This table collects calculated volume per atom and minimum direct gap for 11 crystals of three elements, obtained with PBE+D3 in Quantum ESPRESSO. The column for mean atomic mass follows from the formula of each crystal and does not depend on the calculations.

| crystal | volume per atom (Å³) | minimum direct gap (eV) | mean atomic mass (u) |
|---|---|---|---|
| BiPSe4 (Cmcm) | 29.58 | 0.2 | 93 |
| In4Se3S (P3m1) | 28.98 | 0.3 | 91 |
| BiClO (P4/nmm) | 19.10 | 3.0 | 87 |
| BaLiCl3 (cubic perovskite) | 23.14 | 4.4 | 50 |
| Al4Se3S (P3m1) | 24.35 | 2.1 | 47 |
| MgIn2O4 (spinel) | 12.99 | 1.9 | 45 |
| InAlN2 (P3m1) | 13.01 | 0.9 | 42 |
| BaLiF3 (cubic perovskite) | 12.97 | 6.7 | 40 |
| Mg3ZnO4 (P4/mmm) | 9.52 | 3.5 | 25 |
| AlB3P4 (Pmm2) | 17.98 | 0.7 | 23 |
| MgCO3 (R-3c) | 9.50 | 5.7 | 17 |

Crystals with a higher mean atomic mass mostly have a larger volume per atom as well. BiClO and Al4Se3S break the pattern. The mean atomic mass is 87 u for BiClO and 47 u for Al4Se3S, yet the volume per atom of BiClO, 19.10 Å³, is smaller than the 24.35 Å³ of Al4Se3S. MgIn2O4 and AlB3P4 form another exception: MgIn2O4 has the higher mean atomic mass (45 u against 23 u), but its volume per atom of 12.99 Å³ is smaller than the 17.98 Å³ of AlB3P4. Among these crystals, the volume per atom is largest for BiPSe4 (29.58 Å³) and smallest for MgCO3 (9.50 Å³).